Table of linear thermal expansion coefficient at 300 K and Debye temperature for crystals of two elements

The 19 crystals of two elements in the table are listed with their linear thermal expansion coefficient at 300 K and Debye temperature. These were obtained from calculations with PET-OMAD-S in UPET 0.3.1.

| crystal | structure | linear thermal expansion at 300 K (×10⁻⁶/K) | elastic Debye temperature (K) |
|---|---|---|---|
| LiAg | I4_1/amd | 45.2 | 253 |
| NaI | rock salt | 44.4 | 157 |
| RbF | rock salt | 37.0 | 230 |
| MgCd | Pmma | 24.9 | 204 |
| SrPb | Cmcm | 21.7 | 153 |
| CaAl2 | cubic Laves | 10.6 | 458 |
| RhSe2 | Pa-3 | 10.2 | 315 |
| Al2Ru | I4/mmm | 8.9 | 575 |
| PtRh | P4/mmm | 8.9 | 371 |
| Al2Ru | Fddd | 8.5 | 541 |
| NbAs2 | C2/m | 8.2 | 397 |
| NiIr3 | P-6m2 | 7.5 | 390 |
| IrRu | P-3m1 | 7.0 | 453 |
| ZrOs | CsCl type | 6.4 | 338 |
| RuP4 | P2_1/c | 5.8 | 591 |
| MoB2 | P6_3/mmc | 4.8 | 837 |
| ReB2 | P6_3/mmc | 4.2 | 704 |
| SnC | wurtzite | 4.1 | 441 |
| Si3Ge | Fmm2 | 3.7 | 397 |

The linear thermal expansion coefficient at 300 K ranges from 3.7 ×10⁻⁶/K for Si3Ge to 45.2 ×10⁻⁶/K for LiAg. In most cases, a crystal whose linear thermal expansion coefficient at 300 K is larger has a lower Debye temperature. Compare CaAl2 with ZrOs: the linear thermal expansion coefficient at 300 K is 10.6 ×10⁻⁶/K and 6.4 ×10⁻⁶/K, so CaAl2 has the larger linear thermal expansion coefficient at 300 K. The Debye temperature of CaAl2 (458 K) is nevertheless higher than that of ZrOs (338 K).